Here we collect 11 point defects in crystals that contain nickel and their change in volume per atom and distance to the site's neighbours. Every value was calculated with PET-OMAD-S, using UPET.

| crystal | crystal structure | defect | change in volume (%) | mean distance to neighbours (Å) |
|---|---|---|---|---|
| CoNiSi2 | Pmn2_1 | 12.5% Zn | 1.365 | 2.514 |
| NiSi2 | fluorite | 25% Bi | 23.442 | 2.640 |
| Al3Ni2 | P-3m1 | Ga-doped, cell of 30 atoms | 0.028 | 2.417 |
| Co3NiSi4 | R3 | 12.5% Al | 1.118 | 2.552 |
| Al3Ni | R-3m | 16.7% Cd | 4.799 | 2.721 |
| TlNi2S2 | I4/mmm | Cl-doped, cell of 25 atoms | 3.822 | 3.073 |
| NiPd2IrGe2 | P4/nmm | 12.5% In | 2.623 | 2.598 |
| NiPdSi | P-62m | 11.1% Ge | 0.767 | 2.511 |
| Ni2B | I4/mcm | Zn-doped, cell of 24 atoms | 1.386 | 2.478 |
| Zr6NiTe2 | P-62m | 8.33% Hf | -0.255 | 2.565 |
| LaNi2SiSn | I4mm | As-doped, cell of 25 atoms | 0.539 | 2.399 |

On the whole, the change in volume per atom and the distance to the site's neighbours go up together: a larger change in volume per atom tends to come with a larger distance to the site's neighbours. Zn-doped Ni2B and Zr6NiTe2 with 8.33% Hf go the other way. Although the change in volume per atom of Zn-doped Ni2B (1.386 %) is larger than that of Zr6NiTe2 with 8.33% Hf (-0.255 %), the distance to the site's neighbours of Zn-doped Ni2B (2.478 Å) is smaller than that of Zr6NiTe2 with 8.33% Hf (2.565 Å).

The same happens with NiSi2 with 25% Bi and Cl-doped TlNi2S2. Of the two, NiSi2 with 25% Bi has the larger change in volume per atom (23.442 % vs. 3.822 %), while its distance to the site's neighbours (2.640 Å) is smaller than that of Cl-doped TlNi2S2 (3.073 Å). The distance to the site's neighbours ranges from 2.399 Å for As-doped LaNi2SiSn up to 3.073 Å for Cl-doped TlNi2S2.